The table below lists the Young's modulus, mean nearest-neighbour distance and bulk modulus of 18 crystals that contain sulfur, which I calculated with Stillinger-Weber in LAMMPS 22 Jul 2025.

| crystal | Young's modulus (GPa) | mean nearest-neighbour distance (Å) | bulk modulus (GPa) |
|---|---|---|---|
| Hg6Te3SeS2 (Cm) | 45.2 | 2.62 | 50 |
| Hg6TeSe3S2 (C2) | 52.0 | 2.59 | 55 |
| Cd4Hg2Te4SeS (C2) | 53.9 | 2.69 | 47 |
| Cd6Te2SeS3 (Pmm2) | 72.9 | 2.60 | 52 |
| CdHg3S4 (P-43m) | 74.0 | 2.53 | 67 |
| ZnCd2TeSeS (Pmm2) | 76.7 | 2.54 | 59 |
| Cd4TeSeS2 (P-4m2) | 76.8 | 2.59 | 53 |
| Zn6Te4SeS (C2) | 77.0 | 2.50 | 74 |
| Zn4CdSe4S (R3m) | 79.9 | 2.44 | 67 |
| Cd6TeSe2S3 (Cm) | 81.8 | 2.57 | 55 |
| Zn5Te2SeS2 (C222) | 82.2 | 2.47 | 82 |
| Zn7HgSe2S6 (Cm) | 83.4 | 2.38 | 83 |
| ZnCd3TeS3 (R3m) | 86.2 | 2.49 | 62 |
| ZnCd7TeSe3S4 (Pm) | 86.5 | 2.53 | 58 |
| ZnCd2S3 (Imm2) | 86.8 | 2.41 | 65 |
| Zn8Cd2TeSe4S5 (Pm) | 88.4 | 2.41 | 76 |
| Zn5Te2Se2S (Cm) | 88.8 | 2.46 | 82 |
| ZnCd3S4 (Pmm2) | 90.3 | 2.44 | 63 |

Crystals with a larger mean nearest-neighbour distance mostly had a lower Young's modulus. ZnCd7TeSe3S4 and Zn4CdSe4S did not fit this. The mean nearest-neighbour distance of ZnCd7TeSe3S4 was larger (2.53 Å against 2.44 Å), but its Young's modulus was higher, 86.5 GPa against 79.9 GPa.

Zn5Te2Se2S and Zn7HgSe2S6 broke the trend as well: Zn5Te2Se2S had the larger mean nearest-neighbour distance (2.46 Å against 2.38 Å), yet its Young's modulus was higher than that of Zn7HgSe2S6 (88.8 GPa against 83.4 GPa). The lowest Young's modulus belonged to Hg6Te3SeS2 (45.2 GPa) and the highest Young's modulus to ZnCd3S4 (90.3 GPa). I split the table into the 5 crystals that contain mercury and the remainder. The mean Young's modulus was 61.7 GPa for the first group and 82.6 GPa for the second.